For 6 films with (110) faces, the electron affinity, surface energy and minimum direct gap were computed at the PBE+D3 level with SIESTA 5.4.2. The table gives the results.

```
crystal,crystal structure,film,electron affinity (eV),surface energy (J/m²),minimum direct gap (eV)
CdO(110),zinc blende,14.6 Å,5.133,1.10,0.415
CdS(110),zinc blende,10.3 Å,4.086,0.62,1.749
InSb(110),zinc blende,7.0 Å,4.076,0.55,0.845
ZnSe(110),zinc blende,11.9 Å,3.980,0.59,1.865
AlN(110),zinc blende,4.6 Å,3.592,2.82,2.047
H4BrN(110),P-43m,5.6 Å,1.492,0.30,4.146
```

The table shows a tendency for the electron affinity to drop as the minimum direct gap rises. CdS(110) and InSb(110) go against this tendency. CdS(110) has the larger minimum direct gap (1.749 eV against 0.845 eV), yet its electron affinity, 4.086 eV, is larger than that of InSb(110), 4.076 eV. At the top of the electron affinity range stands CdO(110) with 5.133 eV. At the bottom stands H4BrN(110) with 1.492 eV.